A look at linear thermal expansion coefficient at 300 K, Grüneisen parameter and bulk modulus in crystals of space group Pm-3m

Here 17 crystals of space group Pm-3m are set side by side by their linear thermal expansion coefficient at 300 K, Grüneisen parameter and bulk modulus. Every value was computed with PET-OMAD-S using UPET.

```
crystal   linear thermal expansion at 300 K (×10⁻⁶/K)  Grüneisen parameter at 300 K  bulk modulus (GPa)
La4P3Se                                         18.70                           2.4                63.5
TaNb3C4                                          7.64                           2.3               278.0
LaPb3S4                                         17.99                           2.1                59.5
Zr3TiC4                                          8.25                           2.1               216.2
ScIn3N4                                         10.47                           2.0               183.0
Li3AgBr4                                        31.88                           1.8                35.5
Sr3CaF8                                         19.47                           1.8                73.7
SrCa3Te4                                        20.74                           1.8                33.5
Hf3NbC4                                          6.24                           1.8               247.9
Cs3RbBr4                                        39.26                           1.6                12.4
SrCa3Se4                                        16.09                           1.6                49.9
Y4SeS3                                           9.84                           1.5                93.1
Sr3CaSe4                                        14.63                           1.5                49.0
BaSr3S4                                         13.88                           1.5                49.3
Y3ScSb4                                         10.86                           1.4                61.2
Sc3AlC                                           7.78                           1.1                97.2
Ti3NbH8                                          3.18                           0.6               142.4
```

The linear thermal expansion coefficient at 300 K and the bulk modulus tend to pull in opposite directions: where the linear thermal expansion coefficient at 300 K is larger, the bulk modulus is usually lower. The trend does not always hold. Sr3CaF8 has a larger linear thermal expansion coefficient at 300 K than BaSr3S4 (19.47 ×10⁻⁶/K against 13.88 ×10⁻⁶/K), yet its bulk modulus is higher: 73.7 GPa compared with 49.3 GPa. The same kind of departure appears for La4P3Se and Sr3CaSe4. Here La4P3Se is the crystal with the larger linear thermal expansion coefficient at 300 K, at 18.70 ×10⁻⁶/K rather than 14.63 ×10⁻⁶/K, but its bulk modulus, 63.5 GPa, is higher than the 49.0 GPa of Sr3CaSe4. Although TaNb3C4 and Sc3AlC share almost the same linear thermal expansion coefficient at 300 K, namely 7.64 ×10⁻⁶/K and 7.78 ×10⁻⁶/K, they differ markedly in bulk modulus, with 278.0 GPa and 97.2 GPa. Taken as a group, the 3 crystals that contain niobium reach an average bulk modulus of 222.8 GPa, whereas the rest average 76.9 GPa. Cs3RbBr4 has the lowest bulk modulus in the table (12.4 GPa), and TaNb3C4 the highest (278.0 GPa).